### Calculated effective electron mass and refractive index of crystals that contain magnesium

The following values of effective electron mass and refractive index were computed for 11 crystals that contain magnesium. All calculations were performed with LDA in VASP 6.6.1. All structures used here had been relaxed beforehand, with r2SCAN. The calculations do not decide whether all the crystals can be made, and some of them have not been made at all.

```
crystal,structure,electron mass (mₑ),long-wavelength refractive index
Mg2ZnC3N6,C2/m,0.9,2.0
Mg2GeSnP4,I-4,0.1,3.1
MgZn2C3N6,C2/m,0.8,2.1
Mg6SeS5,P-62m,0.4,2.4
CaMgAlAgS4,I-4,0.2,2.2
Mg2TaAlO6,Fm-3m,0.3,2.1
Mg6Se5S,P-62m,0.1,2.6
CaMgSn2O6,R3,0.3,2.0
BaMgC4,Cmmm,0.5,1.9
CaMgC4,Cmmm,0.5,2.0
SrMgC4,Cmmm,0.5,1.9
```

The 5 crystals that contain carbon have a mean effective electron mass of 0.6 mₑ, whereas the mean for the others is 0.2 mₑ. Crystals with a larger effective electron mass are generally found to have a lower refractive index, although the trend is not followed in every case. The trend does not hold for Mg2ZnC3N6 and BaMgC4: although Mg2ZnC3N6 has the larger effective electron mass of the two (0.9 mₑ against 0.5 mₑ), its refractive index of 2.0 is higher than the 1.9 of BaMgC4.